The table below gives the defect formation energy and outward shift of the neighbours of 10 point defects in crystals that contain nickel, as calculated with SevenNet-0 in SevenNet 0.13.0.

<table>
<tr><th>crystal</th><th>crystal structure</th><th>defect</th><th>defect formation energy (eV)</th><th>mean outward shift of neighbours (Å)</th></tr>
<tr><td>FeNi4</td><td>I4/m</td><td>Fe vacancy, cell of 29 atoms</td><td>1.397</td><td>-0.02</td></tr>
<tr><td>Fe2Ni3Pt3</td><td>Pmm2</td><td>Pt-on-Fe antisite (site 2 of 2), cell of 32 atoms</td><td>0.505</td><td>0.05</td></tr>
<tr><td>ZnNiCu2</td><td>P4/mmm</td><td>Cu vacancy, cell of 31 atoms</td><td>0.749</td><td>-0.04</td></tr>
<tr><td>In2Ni</td><td>antifluorite</td><td>In vacancy, cell of 23 atoms</td><td>1.137</td><td>0.11</td></tr>
<tr><td>Al4CoNi3</td><td>Im-3m</td><td>Al vacancy, cell of 31 atoms</td><td>2.039</td><td>0.04</td></tr>
<tr><td>NiPtMo</td><td>Imm2</td><td>Mo-on-Ni antisite, cell of 27 atoms</td><td>0.522</td><td>0.02</td></tr>
<tr><td>CoNi3Si8</td><td>Cmmm</td><td>Si-on-Ni antisite (site 1 of 2), cell of 24 atoms</td><td>2.529</td><td>0.10</td></tr>
<tr><td>CoNiSi4</td><td>R-3m</td><td>Ni vacancy, cell of 23 atoms</td><td>1.980</td><td>-0.09</td></tr>
<tr><td>NiSb</td><td>NiAs type</td><td>Sb vacancy, cell of 47 atoms</td><td>1.641</td><td>0.12</td></tr>
<tr><td>Sr2Ni2SiGe</td><td>Pmm2</td><td>Ni vacancy (next to 1 Ge and 2 Si), cell of 23 atoms</td><td>1.182</td><td>0.22</td></tr>
</table>

Comparison of the defect formation energy with the outward shift of the neighbours reveals no consistent tendency in either direction. At the upper end of the range in defect formation energy stands the Si-on-Ni antisite in CoNi3Si8, with 2.529 eV. At the lower end stands the Pt-on-Fe antisite in Fe2Ni3Pt3, with 0.505 eV.

Only neutral defects are treated, and the pure elements serve as the reservoirs with which atoms are exchanged.